### Crystals of four elements, with calculated effective hole mass and effective electron mass

For 14 crystals of four elements, the effective hole mass and effective electron mass given here were computed at the PW91 level using FLEUR MaX-R8.1. The crystal structures used here had previously been relaxed with PBE.

```
crystal              hole mass (mₑ)  electron mass (mₑ)
BeCd2SeS2 (P3m1)               0.35                 0.2
Y2Sc2InN5 (R3m)                0.43                 0.4
Y2ScInN4 (C2/m)                0.65                 0.4
BaLaGaO4 (I4mm)                1.60                 0.7
Cs2SnPbCl6 (P4/mmm)            0.16                 0.3
Cd3HgSeS3 (Pm)                 0.17                 0.1
ZnPbTeSe (R3m)                 0.58                 0.2
Ti2Pt2SiGe (R3m)               0.69                 0.6
CdPbSeS (P3m1)                 0.71                 0.2
ScBiSeO2 (I4mm)                0.47                 0.3
YScAlN3 (P3m1)                 0.43                 0.3
LuSc2AlO6 (R3)                 1.98                 1.9
AlIn2AsP2 (P3m1)               0.12                 0.1
YScAl2N4 (Pmm2)                0.43                 0.4
```

The largest effective hole mass in the table belongs to LuSc2AlO6 (1.98 mₑ), and the smallest to AlIn2AsP2 (0.12 mₑ). There is a general tendency for the effective hole mass to increase along with the effective electron mass, with some departures from it. Y2Sc2InN5 and CdPbSeS run counter to this tendency. Y2Sc2InN5 has the larger effective electron mass of the two, 0.4 mₑ against 0.2 mₑ, but a smaller effective hole mass, 0.43 mₑ against 0.71 mₑ. For the 3 entries that contain oxygen, the effective hole mass averages 1.35 mₑ. The corresponding mean for the other entries is 0.43 mₑ. It should be kept in mind that these calculations do not establish whether each crystal can be made. Some of the crystals exist only on paper.